**Point defects in crystals that contain oxygen: maximum atomic spin moment, distance to the site's neighbours and change in volume per atom**

Table of maximum atomic spin moment, distance to the site's neighbours and change in volume per atom for 8 point defects in crystals that contain oxygen. The calculations were done in GPAW with PBEsol.

| crystal | crystal structure | defect | max. spin moment of an atom (μB) | mean distance to neighbours (Å) | change in volume (%) |
|---|---|---|---|---|---|
| GeO2 | rutile | 6.25% P | 0.33 | 2.189 | 7.700 |
| WO3 | P4/nmm | 25% Fe | 1.88 | 1.824 | −3.767 |
| ScAlO3 | R3c | 25% Pb | 0.22 | 2.318 | 10.745 |
| ZnO | P4_2/mnm | 12.5% Cu | 0.56 | 1.984 | −0.115 |
| SiO2 | I-4m2 | 10% Bi | 0.18 | 2.099 | 1.435 |
| ZnGeO3 | R-3 | Au-doped, cell of 40 atoms | 0.51 | 2.162 | 2.349 |
| Ti2SnPbO6 | P4mm | 16.7% F | 0.55 | 1.989 | −1.526 |
| MgGeO3 | Cm | 25% Cu | 0.59 | 2.133 | −0.648 |

- Change in volume per atom and maximum atomic spin moment tend to move in opposite directions here: where the change in volume per atom is larger, the maximum atomic spin moment is mostly smaller.
- GeO2 with 6.25% P and SiO2 with 10% Bi don't fit this. The change in volume per atom of GeO2 with 6.25% P is larger (7.700 % vs. 1.435 %), but its maximum atomic spin moment of 0.33 μB is larger than the 0.18 μB of SiO2 with 10% Bi.
- WO3 with 25% Fe comes out with the largest maximum atomic spin moment, 1.88 μB. The smallest maximum atomic spin moment belongs to SiO2 with 10% Bi, at 0.18 μB.